## Calculated surface energy, work function and maximum atomic spin moment, films with (111) faces

Here we collect surface energy, work function and maximum atomic spin moment of 7 films with (111) faces, each value calculated with PBE using GPAW.

| crystal | crystal structure | film | surface energy (J/m²) | work function (eV) | max. spin moment of an atom (μB) |
|---|---|---|---|---|---|
| Fe3Ge(111) | Cu3Au type | 10.5 Å | 1.5 | 4.60 | 2.3 |
| Fe3Si(111) | Cu3Au type | 8.3 Å | 1.8 | 4.78 | 2.3 |
| Fe(111) | bcc | 9.8 Å | 2.8 | 3.94 | 2.8 |
| Ni(111) | fcc | 4.1 Å | 1.9 | 5.04 | 0.8 |
| Ni3Pt(111) | Cu3Au type | 6.3 Å | 1.8 | 5.15 | 0.9 |
| Co(111) | Fd-3m | 13.2 Å | 2.4 | 5.00 | 1.9 |
| FeNi3(111) | Cu3Au type | 8.2 Å | 2.0 | 5.00 | 2.9 |

For the work function, Ni3Pt(111) leads the table with 5.15 eV, and Fe(111) comes last with 3.94 eV. We see a general tendency for a larger maximum atomic spin moment to go with a smaller work function. Compare FeNi3(111) with Fe3Ge(111): the maximum atomic spin moment of FeNi3(111) is larger (2.9 μB against 2.3 μB), and still its work function is larger, at 5.00 eV against 4.60 eV. The 4 crystals that contain iron have a mean work function of 4.58 eV. The others average 5.06 eV.